## Computed values of work function and mean nearest-neighbour distance: films with (11-20) faces that contain ruthenium

Values of work function and mean nearest-neighbour distance are given for 11 films with (11-20) faces that contain ruthenium. All were calculated with PBEsol in Quantum ESPRESSO 7.5.

```
crystal            crystal structure                    film  work function (eV)  mean nearest-neighbour distance (Å)
PtRu(11-20)                  WC type                   6.8 Å                5.11                               2.5750
NiRu2(11-20)                   P-3m1                   6.6 Å                4.58                               2.4750
LaRu3SiSb(11-20)               P-6m2                  11.5 Å                4.05                               2.5832
IrRu(11-20)                     R-3m                   8.1 Å                4.69                               2.5697
AgRu(11-20)                     R-3m                   9.5 Å                4.45                               2.6080
RhRu(11-20)                     R-3m                   5.3 Å                4.79                               2.5302
NiCuRu2(11-20)                  R-3m                   3.9 Å                4.53                               2.4187
Co2Cu3Ru(11-20)                    –  7 Å, Ru at the surface                4.60                               2.4109
ZrRuN2(11-20)                   R-3m                   8.2 Å                4.04                               2.1130
ZrHfRu2Sb2(11-20)                R3m                   4.4 Å                3.97                               2.4830
RuMo(11-20)                  WC type                   5.5 Å                4.44                               2.5667
```

Of all entries, PtRu(11-20) has the largest work function, 5.11 eV, and ZrHfRu2Sb2(11-20) the smallest work function, 3.97 eV. Between mean nearest-neighbour distance and work function there is no evident correlation here. PtRu(11-20) and LaRu3SiSb(11-20) have nearly the same mean nearest-neighbour distance (2.5750 Å and 2.5832 Å), but their work function differs clearly: 5.11 eV and 4.05 eV.